Crystals that contain vanadium and their elastic constant C44 and volume per atom

Listed here are 17 crystals that contain vanadium with their elastic constant C44 and volume per atom. All values were calculated with PBEsol in VASP.

| crystal | structure | C44 (GPa) | volume per atom (Å³) |
|---|---|---|---|
| LuVS4 | I4_1/amd | 23.2 | 22.4 |
| VOsSb | half-Heusler | 51.8 | 18.2 |
| Rb3VO8 | I-42m | 11.6 | 15.7 |
| V2In | I4/mmm | 111.3 | 15.5 |
| Rb2KVO8 | I-42m | 12.7 | 15.2 |
| NbV2W | Heusler | 27.2 | 14.7 |
| V3S2 | R32 | 58.5 | 13.8 |
| ScV2BrN2 | P-6m2 | 32.0 | 12.7 |
| BiVO4 | I4_1/a | 47.0 | 12.6 |
| V3Cu | Pm-3n | 63.4 | 12.6 |
| V3Co | Pm-3n | 97.3 | 12.1 |
| K2TaVO6 | Fm-3m | 111.0 | 11.7 |
| NbVN2 | P3m1 | 32.0 | 11.6 |
| NbVAg2O6 | Fm-3m | 60.9 | 11.3 |
| Ta2VC3 | I4/mmm | 176.2 | 10.4 |
| TiVC2 | P4/mmm | 192.1 | 9.3 |
| TiV2N3 | I4/mmm | 118.5 | 8.8 |

Where the elastic constant C44 is higher, the volume per atom is in most cases smaller. Compared with NbVN2, V2In has the higher elastic constant C44 (111.3 GPa against 32.0 GPa), but its volume per atom, 15.5 Å³, is larger than the 11.6 Å³ of NbVN2. At 192.1 GPa, the elastic constant C44 of TiVC2 is the highest in the table, while Rb3VO8 has the lowest, 11.6 GPa.